## Mean nearest-neighbour distance and density for crystals that contain phosphorus

Below are the mean nearest-neighbour distance and density of 13 crystals that contain phosphorus. These were computed, not measured. We used MACE-MPA-0+D3(BJ) as run in MACE. The mean atomic mass came from the formula alone, not from the calculations.

<table>
<tr><th>crystal</th><th>structure</th><th>mean nearest-neighbour distance (Å)</th><th>mean atomic mass (u)</th><th>density (g/cm³)</th></tr>
<tr><td>Ga2PN</td><td>Pmn2_1</td><td>2.06</td><td>46.1</td><td>5.0</td></tr>
<tr><td>Sr3P2O8</td><td>R-3m</td><td>1.77</td><td>34.8</td><td>4.5</td></tr>
<tr><td>LiPSe2</td><td>Cm</td><td>2.36</td><td>49.0</td><td>4.2</td></tr>
<tr><td>GaInP2</td><td>P3m1</td><td>2.41</td><td>61.6</td><td>4.4</td></tr>
<tr><td>Zn4Si3GeP8</td><td>P-4</td><td>2.29</td><td>41.6</td><td>3.6</td></tr>
<tr><td>Al3Ga2InAs5P</td><td>Cm</td><td>2.43</td><td>61.7</td><td>4.4</td></tr>
<tr><td>NaAg2PS4</td><td>I-4</td><td>2.26</td><td>49.7</td><td>3.7</td></tr>
<tr><td>InTlP2</td><td>R3m</td><td>2.57</td><td>95.3</td><td>6.0</td></tr>
<tr><td>Al3As2P</td><td>P3m1</td><td>2.41</td><td>43.6</td><td>3.3</td></tr>
<tr><td>Al4GaP5</td><td>I-4m2</td><td>2.36</td><td>33.3</td><td>2.7</td></tr>
<tr><td>In4PN3</td><td>P6_3mc</td><td>2.22</td><td>66.5</td><td>6.3</td></tr>
<tr><td>SiP</td><td>Cmc2_1</td><td>2.26</td><td>29.5</td><td>2.5</td></tr>
<tr><td>AlGaIn2AsP3</td><td>Pm</td><td>2.44</td><td>61.8</td><td>4.4</td></tr>
</table>

A higher density generally went with a higher mean atomic mass. This was a tendency, not a strict rule. Compare Sr3P2O8 with NaAg2PS4. The density of Sr3P2O8 was 4.5 g/cm³, that of NaAg2PS4 was 3.7 g/cm³. The mean atomic mass came to 34.8 u and 49.7 u. So the mean atomic mass of Sr3P2O8 was lower, against the tendency. NaAg2PS4 had heavier atoms than Sr3P2O8 but a lower density. The reason was space. The volume per atom was 22.188 Å³ for NaAg2PS4 and 12.888 Å³ for Sr3P2O8. Dividing mass by this volume put NaAg2PS4 behind. The 5 crystals that contain indium had a mean density of 5.1 g/cm³. The others averaged 3.7 g/cm³. The density was highest for In4PN3 (6.3 g/cm³) and lowest for SiP (2.5 g/cm³).